The table below lists 11 crystals of 6 elements with their Poisson's ratio and Debye temperature, all calculated with PBEsol in the unnamed plane-wave code.

| crystal | Poisson's ratio | elastic Debye temperature (K) |
|---|---|---|
| CsKAg4IBrCl4 (Pm) | 0.3501 | 94.25 |
| CuAg2Se2C3SN3 (Cm) | 0.3840 | 193.93 |
| CuAg2SeC3S2N3 (Cm) | 0.3869 | 204.12 |
| Cu2HgSnTeSeS2 (Cm) | 0.3503 | 214.33 |
| Ga2CuAgTe2SeS (P1) | 0.3298 | 228.86 |
| Cu2HgGeTeSeS2 (Cm) | 0.3405 | 232.27 |
| Cu2HgSiTeSeS2 (Cm) | 0.3405 | 242.58 |
| Li4TaNbVBiO12 (R3) | 0.2613 | 492.65 |
| Sc3Al3GaIn4BN12 (P3) | 0.3191 | 523.42 |
| Sc3Al3Ga2In3BN12 (P3) | 0.3220 | 535.24 |
| Sc3Al3Ga3In2BN12 (P3) | 0.3198 | 559.97 |

On the whole, the Poisson's ratio goes down as the Debye temperature goes up: where the Debye temperature is higher, the Poisson's ratio is mostly lower. The trend does not hold for CuAg2SeC3S2N3 and CsKAg4IBrCl4. The Debye temperature is 204.12 K for CuAg2SeC3S2N3 and 94.25 K for CsKAg4IBrCl4, while the Poisson's ratio is 0.3869 for CuAg2SeC3S2N3, which is higher than the 0.3501 of CsKAg4IBrCl4. Looking at the Poisson's ratio, CuAg2SeC3S2N3 comes out on top with 0.3869, and Li4TaNbVBiO12 comes last with 0.2613.